**Computed maximum atomic spin moment and formation energy of crystals of space group P4/mmm**

For 7 crystals of space group P4/mmm, the maximum atomic spin moment and formation energy were computed with PBE in GPAW 26.7.0. The table shows them. The mean atomic mass column comes from the formula, not from the calculations.

| crystal | max. spin moment of an atom (μB) | formation energy (eV/atom) | mean atomic mass (u) |
|---|---|---|---|
| MnHg3 | 3.898 | 0.27 | 164 |
| Mn2ZnPt | 3.454 | -0.13 | 93 |
| Zn2CrFe | 2.957 | 0.14 | 60 |
| Fe2PtRu | 2.904 | 0.08 | 102 |
| Sr2HfMnO6 | 2.700 | -2.72 | 50 |
| SrCaMn2O6 | 2.601 | -2.18 | 33 |
| Mn2Si5 | 0.468 | -0.18 | 36 |

On the whole, the maximum atomic spin moment is larger where the mean atomic mass is higher. Compare Fe2PtRu with Mn2ZnPt: mean atomic mass 102 u against 93 u, maximum atomic spin moment 2.904 μB against 3.454 μB. The mean atomic mass of Fe2PtRu is higher, and still its maximum atomic spin moment is smaller. MnHg3 has the largest maximum atomic spin moment in the table (3.898 μB). The smallest maximum atomic spin moment belongs to Mn2Si5 (0.468 μB).